I have now computed band gap and density for 11 crystals that contain aluminium with SCAN, running GPAW, and the results are collected in the following table.

| crystal | band gap (eV) | density (g/cm³) |
|---|---|---|
| AlGa5As4P2 (Pmm2) | 1.4 | 4.632 |
| Al2SbAs (P3m1) | 0.7 | 4.019 |
| Al2Ga2As3P (P-4m2) | 1.5 | 4.198 |
| AlF3 (ReO3 type) | 8.6 | 3.012 |
| AlCo (CsCl type) | 0.0 | 6.370 |
| ZrAlCu2 (Heusler) | 0.0 | 6.886 |
| Al3Ag (Pmmm) | 0.0 | 4.818 |
| GaAlAs2 (P2/m) | 0.3 | 4.375 |
| AlAs (NiAs type) | 0.0 | 4.690 |
| GaAlP2 (P2/m) | 0.9 | 3.168 |
| AlN (zinc blende) | 3.9 | 3.260 |

On the whole, a lower density is mostly found in the crystals whose band gap is larger. The trend fails for AlGa5As4P2 and Al2SbAs. AlGa5As4P2 leads in band gap, 1.4 eV to 0.7 eV, and yet its density of 4.632 g/cm³ is higher than the 4.019 g/cm³ of Al2SbAs. Another exception comes from Al2Ga2As3P and GaAlP2. Although Al2Ga2As3P has the larger band gap of the two (1.5 eV versus 0.9 eV), its density (4.198 g/cm³) is higher than that of GaAlP2 (3.168 g/cm³). The density ranges from 3.012 g/cm³ for AlF3 to 6.886 g/cm³ for ZrAlCu2.